## Calculated density and mean nearest-neighbour distance for crystals of three elements

Recorded below are the density and mean nearest-neighbour distance of 15 crystals of three elements. Every value was calculated with PBE using VASP.

| crystal | density (g/cm³) | mean nearest-neighbour distance (Å) |
|---|---|---|
| B3SbN2 (I-4m2) | 5.1 | 1.76 |
| Hf2W3N5 (I4/mmm) | 14.9 | 2.16 |
| W2CO (P-6m2) | 14.9 | 2.21 |
| GePSe3 (P2_1/c) | 4.3 | 2.30 |
| PdRuSi2 (Pmn2_1) | 7.7 | 2.42 |
| AlInP2 (R3m) | 3.6 | 2.43 |
| GaCuSi (P4_2/mmc) | 5.4 | 2.52 |
| ZnNiSn2 (P-3m1) | 7.6 | 2.60 |
| BaPd2P2 (P4/mmm) | 6.5 | 2.64 |
| SnClF (P4/nmm) | 4.7 | 2.69 |
| NbVW2 (P2/m) | 13.3 | 2.72 |
| NbW2Mo2 (C2/m) | 13.3 | 2.74 |
| In7Cu4Sb (R3m) | 7.4 | 2.76 |
| InAuSn (P3m1) | 9.5 | 2.84 |
| LiMg3Ag4 (Im-3m) | 5.9 | 2.86 |

No clear relation between the mean nearest-neighbour distance and the density appears in this table. With nearly equal mean nearest-neighbour distance, 2.72 Å for NbVW2 and 2.76 Å for In7Cu4Sb, the two crystals differ clearly in density: 13.3 g/cm³ against 7.4 g/cm³. Of the crystals in the table, LiMg3Ag4 has the largest mean nearest-neighbour distance, at 2.86 Å, and B3SbN2 the smallest, at 1.76 Å.